### Calculated band gaps for crystals that contain sulfur

For 18 crystals that contain sulfur, the band gaps were calculated with G0W0@PBEsol using VASP, and the results are collected in the table below. Note on method: the structures were relaxed with PBEsol ahead of, and independently of, the calculations reported here. The column for mean atomic mass follows from each formula alone and is independent of the calculations.

\begin{tabular}{lrr}
\hline
crystal & band gap (eV) & mean atomic mass (u) \\
\hline
PbS (rock salt) & 0.617 & 119.6 \\
Cs2Pt3S4 (Fmmm) & 2.535 & 108.8 \\
Ga2Tl2TeSe2S (Fmm2) & 0.797 & 108.2 \\
KPt2S3 (R-3m) & 1.993 & 87.6 \\
MgCd3Se2S2 (P3m1) & 1.794 & 72.9 \\
Li3SbTe3S (R3m) & 1.284 & 69.7 \\
MgCdSeS (P3m1) & 2.823 & 61.9 \\
KLaS2 (R-3m) & 4.023 & 60.5 \\
CdZnS2 (P3m1) & 2.372 & 60.5 \\
PbSO3 (P2\_1/m) & 4.608 & 57.5 \\
Ga4SeS3 (Pm) & 2.660 & 56.8 \\
Ga2SeS2 (Cc) & 2.143 & 56.5 \\
Zn3CdS4 (P-43m) & 2.703 & 54.6 \\
VCu3S4 (P-43m) & 2.201 & 46.2 \\
Mg4TeSeS2 (P3m1) & 2.689 & 46.0 \\
TeSO6 (R-3) & 2.721 & 32.0 \\
Sc2SO2 (P6\_3/mmc) & 3.854 & 30.8 \\
MgS (wurtzite) & 5.059 & 28.2 \\
\hline
\end{tabular}

Of the crystals listed, MgS has the largest band gap, at 5.059 eV, and PbS the smallest band gap, at 0.617 eV. There is a general tendency for the mean atomic mass to be lower where the band gap is larger, although the pattern is not strict. An exception is MgCdSeS compared with VCu3S4: although the band gap of MgCdSeS is larger (2.823 eV against 2.201 eV), its mean atomic mass is higher (61.9 u against 46.2 u). Splitting the table, the 3 entries that contain oxygen average 3.728 eV in band gap, compared with 2.380 eV for the others.